**Crystals that contain sulfur: computed effective hole mass, effective electron mass and band gap**

Below you find the effective hole mass, effective electron mass and band gap for 8 crystals that contain sulfur. The numbers are calculated values. We used PBE in FLEUR MaX-R8.1. We did not relax the structures with the same method. That step was done with r2SCAN. No calculation is behind the mean atomic mass. You can read it off the formula.

| crystal | structure | hole mass (mₑ) | mean atomic mass (u) | electron mass (mₑ) | band gap (eV) |
|---|---|---|---|---|---|
| BaAg2S2 | I4/mmm | 0.9 | 83.44 | 0.181 | 0.9 |
| ScCdS2Cl | P2/m | 0.5 | 51.39 | 0.299 | 1.1 |
| Au2S | Pn-3m | 0.5 | 142.00 | 0.252 | 2.1 |
| BeHgS2 | R3m | 0.3 | 68.43 | 0.144 | 0.9 |
| YTlS2 | R-3m | 0.3 | 89.35 | 1.173 | 1.5 |
| MgHgS2 | R3m | 0.3 | 72.25 | 0.115 | 0.8 |
| TlBiS2 | R-3m | 0.2 | 119.37 | 0.169 | 0.5 |
| HfSnSO2 | P4/mmm | 0.1 | 72.25 | 0.132 | 0.7 |

The largest effective electron mass belongs to YTlS2 (1.173 mₑ). The smallest effective electron mass belongs to MgHgS2 (0.115 mₑ). In most cases a larger band gap goes with a larger effective electron mass. Compare MgHgS2 with TlBiS2. The band gap is 0.8 eV for MgHgS2 and 0.5 eV for TlBiS2. By the tendency, you would expect the opposite of what we find: the effective electron mass of MgHgS2 is smaller, 0.115 mₑ against 0.169 mₑ. As a rule, band gaps calculated with PBE fall short of measured band gaps.